### Crystals that contain fluorine: calculated volume per atom and Debye temperature

For 13 crystals that contain fluorine, the table lists the volume per atom and Debye temperature as computed with PBEsol. I ran all calculations in Quantum ESPRESSO.

| crystal | volume per atom (Å³) | elastic Debye temperature (K) |
|---|---|---|
| CsF (zinc blende) | 34.2 | 82.6 |
| Cs2SnF6 (Fm-3m) | 21.2 | 139.4 |
| Rb2BrF (P4/mmm) | 33.3 | 166.6 |
| CsF (rock salt) | 26.3 | 166.9 |
| SrIF (P4/nmm) | 26.2 | 185.1 |
| Rb2MnF6 (Fm-3m) | 16.9 | 196.4 |
| CsRbTiF6 (P3m1) | 17.3 | 208.2 |
| K4ClF3 (Pm-3m) | 22.3 | 295.0 |
| CsMnF3 (cubic perovskite) | 15.9 | 325.6 |
| K4HF3 (Pm-3m) | 19.0 | 330.6 |
| KMnF3 (cubic perovskite) | 14.4 | 392.0 |
| LiF (wurtzite) | 10.0 | 475.1 |
| Na2LiF3 (Immm) | 11.1 | 510.7 |

Of all entries, CsF (zinc blende) has the largest volume per atom (34.2 Å³) and LiF the smallest (10.0 Å³). I observe a tendency for the volume per atom to decrease as the Debye temperature increases, with some exceptions. An exception is found for CsF (rock salt) and Cs2SnF6: the Debye temperature of CsF (rock salt) is higher (166.9 K against 139.4 K), yet its volume per atom is larger (26.3 Å³ against 21.2 Å³).